Crystals of space group P-3m1 and their Poisson's ratio and elastic constant C13

Listed here are 7 crystals of space group P-3m1 together with their Poisson's ratio and elastic constant C13. The calculations used PET-OMat-S as implemented in UPET.

\begin{tabular}{lrr}
\hline
crystal & Poisson's ratio & C13 (GPa) \\
\hline
TiMoN2 & 0.2464 & 209.0 \\
Zr2HfCN2 & 0.2334 & 138.9 \\
Al3NiCu2 & 0.3493 & 72.4 \\
Zr3HfAl4N8 & 0.2296 & 64.0 \\
Ni2Bi3 & 0.4266 & 52.3 \\
Ge3SeS2 & 0.2536 & 44.3 \\
CrFeSb2 & 0.2121 & 42.1 \\
\hline
\end{tabular}

Elastic constant C13 ranges from 42.1 GPa for CrFeSb2 up to 209.0 GPa for TiMoN2. No clear trend links Poisson's ratio to elastic constant C13 in this set. Split by whether they contain nitrogen, the crystals differ in mean elastic constant C13: 137.3 GPa for those 3, 52.8 GPa for the others. Similar Poisson's ratios (0.2334 for Zr2HfCN2, 0.2296 for Zr3HfAl4N8) do not bring similar elastic constants C13 here: 138.9 GPa against 64.0 GPa.